The table lists the density of states near the Fermi level and work function of 7 films with (11-20) faces, calculated with vdW-DF-C09 in SIESTA. The geometries were taken from an earlier relaxation with PBE.

```
crystal         crystal structure   film  DOS within 0.2 eV of the Fermi level (states/eV per atom)  work function (eV)
FeNi(11-20)               WC type  7.6 Å                                                       1.11                4.02
AlWN2(11-20)                 P3m1  4.5 Å                                                       0.25                3.47
CoNiAs2(11-20)              P-3m1  3.6 Å                                                       0.55                4.87
CrN(11-20)                WC type  9.4 Å                                                       0.91                4.56
PtTe(11-20)                  R-3m  5.9 Å                                                       0.64                4.62
Nb2CN(11-20)                 P3m1  6.6 Å                                                       0.57                3.65
MoSi3C4(11-20)               P3m1  7.8 Å                                                       0.27                4.82
```

For the crystals listed, the work function shows no clear dependence on the density of states near the Fermi level. Of the crystals listed, CoNiAs2(11-20) has the largest work function, at 4.87 eV, and AlWN2(11-20) the smallest, at 3.47 eV.